### Crystals that contain palladium: density, degree of spin polarisation near the Fermi level and density of states near the Fermi level

The 12 crystals that contain palladium in this table are compared by density, degree of spin polarisation near the Fermi level and density of states near the Fermi level. The calculations used PBEsol and were run in the unnamed plane-wave code. The mean atomic mass is obtained from the formula alone and is not an outcome of the calculations.

| crystal | structure | mean atomic mass (u) | density (g/cm³) | degree of spin polarisation (%) | DOS within 0.2 eV of the Fermi level (states/eV per atom) |
|---|---|---|---|---|---|
| CoNi2Pd | C2/m | 71 | 10.1 | 74 | 1.188 |
| Co3Ni3Pd4 | Cm | 78 | 10.5 | 75 | 1.183 |
| Co8PdRu | P2/m | 68 | 10.0 | 42 | 1.244 |
| Ni5Pd3 | Pm | 77 | 10.4 | 79 | 1.964 |
| MnPd2Sb | Heusler | 97 | 10.0 | 15 | 0.431 |
| FePd3B4 | Pm | 52 | 9.1 | 13 | 0.387 |
| FePd | R-3m | 81 | 10.1 | 67 | 0.842 |
| CoPdB | Ima2 | 59 | 9.7 | 44 | 0.945 |
| MnPd | CsCl type | 81 | 9.3 | 43 | 0.557 |
| In2Co3Pd3Sb2 | Pmm2 | 97 | 9.6 | 31 | 0.773 |
| Ni4Pd | R-3m | 68 | 9.9 | 77 | 1.629 |
| Fe4CoPd5 | P4/mmm | 81 | 10.3 | 62 | 0.766 |

Sorted by degree of spin polarisation near the Fermi level, the crystals fall roughly into the same order by density of states near the Fermi level. A higher degree of spin polarisation near the Fermi level usually comes with a higher density of states near the Fermi level. Compare FePd (degree of spin polarisation near the Fermi level 67 %, density of states near the Fermi level 0.842 states/eV per atom) with Co8PdRu (degree of spin polarisation near the Fermi level 42 %, density of states near the Fermi level 1.244 states/eV per atom). The degree of spin polarisation near the Fermi level is higher for FePd, but the density of states near the Fermi level is lower, contrary to the tendency. Among the 4 crystals that contain nickel, the density of states near the Fermi level averages 1.491 states/eV per atom, and among the others it averages 0.743 states/eV per atom. Of the crystals listed, Ni5Pd3 has the highest density of states near the Fermi level, 1.964 states/eV per atom, and FePd3B4 has the lowest, 0.387 states/eV per atom.